## Results for crystals of four elements: minimum direct gaps

We calculated minimum direct gaps for 10 crystals of four elements with G0W0@PBE in ABINIT, and the results are collected in the table below. Structural relaxation was done separately and earlier, with PBEsol. The mean atomic mass in the table is not a calculated result. It follows directly from the formula.

| crystal | structure | mean atomic mass (u) | minimum direct gap (eV) |
|---|---|---|---|
| CdHgPBr | Pmm2 | 105.97 | 2.019 |
| MgCd2Te2Se | P3m1 | 97.22 | 1.629 |
| Rb2Ca2SbAs | P4mm | 74.63 | 2.312 |
| KInBrCl | P4mm | 67.32 | 4.306 |
| AlIn2AsP2 | P3m1 | 65.58 | 1.685 |
| MgCdSeS | P3m1 | 61.94 | 2.987 |
| BaAlGeH | P3m1 | 59.49 | 1.465 |
| Sr2H2BrCl | P4mm | 48.77 | 5.901 |
| SrGaSiH | P3m1 | 46.61 | 1.653 |
| CaGaSiH | P3m1 | 34.72 | 1.774 |

Of all the crystals listed, Sr2H2BrCl has the largest minimum direct gap (5.901 eV) and BaAlGeH the smallest (1.465 eV). We could not find any clear link between minimum direct gap and mean atomic mass in these results.